Minimum direct gap and formation energy across crystals of four elements

This table gives minimum direct gap and formation energy for 12 crystals of four elements. Calculations done in GPAW at the PBEsol level. Mean atomic mass is not a calculated result. It follows from the formula.

| crystal | minimum direct gap (eV) | formation energy (eV/atom) | mean atomic mass (u) |
|---|---|---|---|
| Sc2Al3B3N8 (Pm) | 2.1 | -1.141 | 19.7 |
| TaVAl2O8 (Cm) | 2.2 | -2.771 | 34.5 |
| MgCdAs2O7 (C2) | 2.5 | -1.536 | 36.2 |
| ScAlInN3 (Cm) | 2.1 | -1.022 | 38.1 |
| NaLaMg4P4 (P2/m) | 0.9 | -0.855 | 38.3 |
| ScAlSb2O6 (C2/m) | 1.7 | -2.070 | 41.1 |
| BaCaSn2O6 (Imm2) | 1.9 | -2.284 | 51.1 |
| TaNbIn2O8 (P2) | 3.5 | -2.364 | 52.6 |
| Ba2LaAsO6 (Fm-3m) | 3.8 | -2.593 | 58.4 |
| CsLaSn2O6 (P4/mmm) | 1.4 | -2.156 | 60.5 |
| TiZnCu2Se4 (I-42m) | 0.6 | -0.551 | 69.5 |
| NaInICl (P4/mmm) | 0.8 | -1.068 | 75.0 |

As minimum direct gap goes up, formation energy mostly goes down. A few rows do not fit. One case that does not fit: ScAlInN3 against CsLaSn2O6. The minimum direct gap of ScAlInN3 is larger (2.1 eV against 1.4 eV). Its formation energy is higher (-1.022 eV/atom against -2.156 eV/atom).

MgCdAs2O7 and BaCaSn2O6 are another exception. MgCdAs2O7 has the larger minimum direct gap (2.5 eV against 1.9 eV), but its formation energy is higher (-1.536 eV/atom against -2.284 eV/atom). Split the table. The 7 crystals that contain oxygen have a mean minimum direct gap of 2.4 eV. The remaining ones have 1.3 eV.